# Films with (010) faces: calculated mean nearest-neighbour distance and density of states near the Fermi level

The table below lists the mean nearest-neighbour distance and density of states near the Fermi level of 14 films with (010) faces, which I calculated with PBE in VASP.

\begin{tabular}{lrrrr}
\hline
crystal & crystal structure & film & mean nearest-neighbour distance (Å) & DOS within 0.2 eV of the Fermi level (states/eV per atom) \\
\hline
VNi2(010) & Immm & 5.3 Å & 2.4906 & 1.5 \\
V3Ga(010) & Cmmm & 8.3 Å & 2.5360 & 1.0 \\
W2Mo(010) & Fmmm & 9.0 Å & 2.6896 & 0.9 \\
TaW(010) & Imma & 9.1 Å & 2.7307 & 0.8 \\
HfVSi4(010) & Amm2 & 5.3 Å & 2.4964 & 0.7 \\
Ti5Al2Si8(010) & – & 10 Å, Al at the surface & 2.5264 & 0.6 \\
NiPdSiGe(010) & Pmn2\_1 & 11.5 Å & 2.3845 & 0.5 \\
CoIrSi2(010) & Pmc2\_1 & 6.2 Å & 2.2743 & 0.5 \\
TaAl(010) & Cmmm & 14.8 Å & 2.7969 & 0.5 \\
Nb3W3S2O10(010) & – & 11 Å, S at the surface & 2.0264 & 0.5 \\
BaPb(010) & Cmcm & 12.9 Å & 3.4389 & 0.4 \\
MoAsP(010) & Cmc2\_1 & 11.6 Å & 2.3906 & 0.3 \\
Cu2AgSn(010) & P2\_1/m & 8.9 Å & 2.6690 & 0.3 \\
Hf5NbC6(010) & C2/m & 14.7 Å & 2.2359 & 0.3 \\
\hline
\end{tabular}

I split the table into the 3 crystals that contain vanadium and the remainder. The mean density of states near the Fermi level is 1.1 states/eV per atom in the first group and 0.5 states/eV per atom in the second. Within this table, the mean nearest-neighbour distance does not follow the density of states near the Fermi level in either direction.